The table below lists 14 crystals that contain boron. For each crystal it gives the mean nearest-neighbour distance, bulk modulus and shear modulus. All values were calculated with SevenNet-l3i5 in SevenNet 0.13.0.

| crystal | structure | mean nearest-neighbour distance (Å) | bulk modulus (GPa) | shear modulus (GPa) |
|---|---|---|---|---|
| Lu2AlGaB8 | Amm2 | 1.97 | 191 | 101.4 |
| TiMo2B6 | R-3m | 1.97 | 288 | 87.9 |
| CsB3C5 | Amm2 | 1.67 | 89 | 35.2 |
| AlB2SbP2 | P3m1 | 2.12 | 85 | 57.2 |
| Ta6Si2B | P-62m | 2.57 | 213 | 91.0 |
| Mn5B2 | C2/c | 2.08 | 261 | 74.8 |
| Cr8B3C | P422 | 2.15 | 287 | 125.0 |
| Nb2VB6 | R-3m | 1.97 | 297 | 150.9 |
| MnW3B8 | Pm | 1.91 | 311 | 128.1 |
| BN | wurtzite | 1.57 | 380 | 277.7 |
| NaBO2 | P2_1/c | 1.60 | 38 | 18.2 |
| GaBSbAs | R3m | 2.24 | 68 | 28.9 |
| VMnB2O6 | R-3 | 1.53 | 123 | 56.4 |
| MnCoB8 | P2/m | 1.78 | 204 | 114.2 |

Let us start with the bulk modulus. BN has the highest bulk modulus in the table, at 380 GPa. NaBO2 has the lowest, at 38 GPa. There is a tendency in the table. Crystals with a higher shear modulus generally show a higher bulk modulus. It holds for most crystals, but not necessarily for all. The trend has exceptions, and Lu2AlGaB8 and Mn5B2 are one example. Lu2AlGaB8 has a higher shear modulus than Mn5B2 (101.4 GPa versus 74.8 GPa). Still, the bulk modulus of Lu2AlGaB8 is lower (191 GPa versus 261 GPa).